Mean nearest-neighbour distance, formation energy, transverse speed of sound and Young's modulus calculated for crystals that contain vanadium

This table records the calculated mean nearest-neighbour distance, formation energy, transverse speed of sound and Young's modulus for 13 crystals that contain vanadium. All calculations were done with PET-OMAD-S in UPET 0.3.1.

| crystal | mean nearest-neighbour distance (Å) | formation energy (eV/atom) | transverse speed of sound (km/s) | Young's modulus (GPa) |
|---|---|---|---|---|
| Hf2VB6 (R-3m) | 1.979 | -0.915 | 4.702 | 490.6 |
| TiVB2 (C2/m) | 2.020 | -0.892 | 5.972 | 434.9 |
| HfNbV2N4 (P-6m2) | 2.102 | -1.373 | 4.099 | 396.4 |
| NbVC2 (Imma) | 2.126 | -0.515 | 4.706 | 393.6 |
| V4AsPC2 (P-3m1) | 2.150 | -0.716 | 4.660 | 333.7 |
| V4AsPC2 (P-6m2) | 2.150 | -0.717 | 4.626 | 329.4 |
| Nb3VSiC3 (P3m1) | 2.209 | -0.607 | 4.258 | 319.5 |
| HfVWC2 (R3m) | 2.124 | -0.469 | 3.163 | 314.4 |
| V2Ru3Ge2 (R3m) | 2.472 | -0.347 | 3.125 | 236.3 |
| V2Sn (I4/mmm) | 2.631 | -0.085 | 2.930 | 177.7 |
| VWSi2 (Pmm2) | 2.501 | -0.250 | 2.614 | 163.8 |
| HfVSiGe (Cm) | 2.524 | -0.340 | 2.209 | 116.6 |
| VRuSi (half-Heusler) | 2.447 | -0.264 | 2.428 | 110.1 |

Crystals with a higher transverse speed of sound mostly had a higher Young's modulus as well. The tendency did not hold for V4AsPC2 (P-3m1) and HfNbV2N4. Although the transverse speed of sound of V4AsPC2 (P-3m1) was higher (4.660 km/s, compared with 4.099 km/s), its Young's modulus came out lower (333.7 GPa, compared with 396.4 GPa). The highest transverse speed of sound in the table was found for TiVB2 (5.972 km/s), the lowest transverse speed of sound for HfVSiGe (2.209 km/s). The 4 crystals that contain silicon had a mean transverse speed of sound of 2.877 km/s, against 4.220 km/s for the remaining crystals. For Hf2VB6 and V4AsPC2 (P-3m1), the transverse speed of sound was almost the same (4.702 km/s and 4.660 km/s), while the Young's modulus was clearly different (490.6 GPa and 333.7 GPa).